## Crystals that contain niobium, longitudinal speed of sound and refractive index from calculation

For 19 crystals that contain niobium, the longitudinal speed of sound and refractive index given below were calculated with PBEsol using VASP 6.6.1.

```
crystal        structure  longitudinal speed of sound (km/s)  long-wavelength refractive index
NbAlO4              Pbcn                                8.86                              2.35
Sc2TaNbO8           Immm                                7.52                              2.36
YNbO4               Cmmm                                7.41                              2.31
NaNbN2              R-3m                                7.33                              3.27
HfNbNO3             P2_1                                6.73                              2.67
YNbO4               P2_1                                6.63                              2.38
NbFeAs      half-Heusler                                6.46                              4.78
Li2NbBiO6            R-3                                6.15                              2.56
CaNbNO2             P4mm                                6.07                              2.32
Li3NbO4            I-42m                                5.71                              1.80
RbNbO3              Amm2                                5.60                              2.32
LuNbO4          I4_1/amd                                5.37                              2.03
TaNbV2O10             P4                                5.20                              2.37
NbRuBi      half-Heusler                                4.64                              5.00
Li3NbS4            P-43m                                3.29                              1.77
Ta2NbSbO10            Pm                                3.25                              2.03
NbCu3Te4           P-43m                                3.22                              3.27
NbAg3TeS3            R3m                                3.09                              2.46
CsNbF6               R-3                                2.23                              1.50
```

The refractive index of these crystals shows no clear dependence on their longitudinal speed of sound. Averaged over the 12 crystals that contain oxygen, the refractive index is 2.29, compared with 3.15 for the rest. The highest refractive index, 5.00, belongs to NbRuBi, the lowest, 1.50, to CsNbF6.